This table covers 6 films with (001) faces that contain germanium. Their ionisation energy, electron affinity and minimum direct gap were obtained from calculations with LDA in CP2K. The geometries used here come from an earlier relaxation with PBEsol.

```
crystal       crystal structure              film  ionisation energy (eV)  electron affinity (eV)  minimum direct gap (eV)
SiGeO4(001)                P2_1            14.0 Å                    8.20                     5.6                      2.6
TiGe2O6(001)                 C2            17.3 Å                    8.50                     4.7                      3.9
PbGeO3(001)                C2/m            20.1 Å                    5.60                     4.5                      1.1
SiGeN2O(001)               P2_1             9.6 Å                    6.82                     4.1                      3.0
SiGe(001)                  C2/m  20.1 Å, H-capped                    4.30                     3.5                      1.0
Ge(001)                P4_32_12   8.8 Å, H-capped                    4.78                     3.4                      1.5
```

The minimum direct gap is largest for TiGe2O6(001), with 3.9 eV, and smallest for SiGe(001), with 1.0 eV. On the whole, the ionisation energy increases with the minimum direct gap, though the trend admits exceptions. Take SiGeN2O(001) and SiGeO4(001). The minimum direct gap of SiGeN2O(001) is larger, 3.0 eV against 2.6 eV, but its ionisation energy, 6.82 eV, is lower than that of SiGeO4(001), 8.20 eV.